# Point defects in crystals that contain carbon and their change in volume per atom and distance to the site's neighbours

Below are change in volume per atom and distance to the site's neighbours of 13 point defects in crystals that contain carbon, calculated with GFN1-xTB using tblite 0.8.0.

```
crystal     crystal structure                                              defect  change in volume (%)  mean distance to neighbours (Å)
Si3Ge5Sn3C               P3m1                                            6.67% Al                  0.52                            2.465
Ti5CN4                   R-3m                                              20% Zr                  1.85                            2.143
Ti2C                    Fd-3m                                               25% B                  1.67                            2.178
Si5GeSnC5                P3m1                          Sb-doped, cell of 36 atoms                  2.25                            2.358
Ti7C3N4                   R3m                                            4.76% Zr                  0.17                            2.212
Si3Ge3SnC                Pmm2                           P-doped, cell of 32 atoms                  2.07                            2.406
Si7SnC8                   R3m                                             4.76% P                 −0.72                            1.846
VC                  rock salt                          Sc-doped, cell of 32 atoms                  0.24                            2.149
C                        R-3m  1.56% N, −0.75% biaxial strain in the (0001) plane                 −0.35                            1.390
Ti2CN                    C2/m                                               25% O                  0.92                            2.163
Ti4CN                    Cmmm                          Sn-doped, cell of 24 atoms                 −1.43                            2.290
Si5PbC6                  P3m1                          Sb-doped, cell of 36 atoms                  1.60                            2.260
Ti4GeC3                 P-43m                          Sb-doped, cell of 32 atoms                 −1.03                            2.611
```

Of all entries, Sb-doped Ti4GeC3 has the largest distance to the site's neighbours (2.611 Å) and C with 1.56% N the smallest (1.390 Å). Sorting the table by distance to the site's neighbours leaves the change in volume per atom without any clear pattern.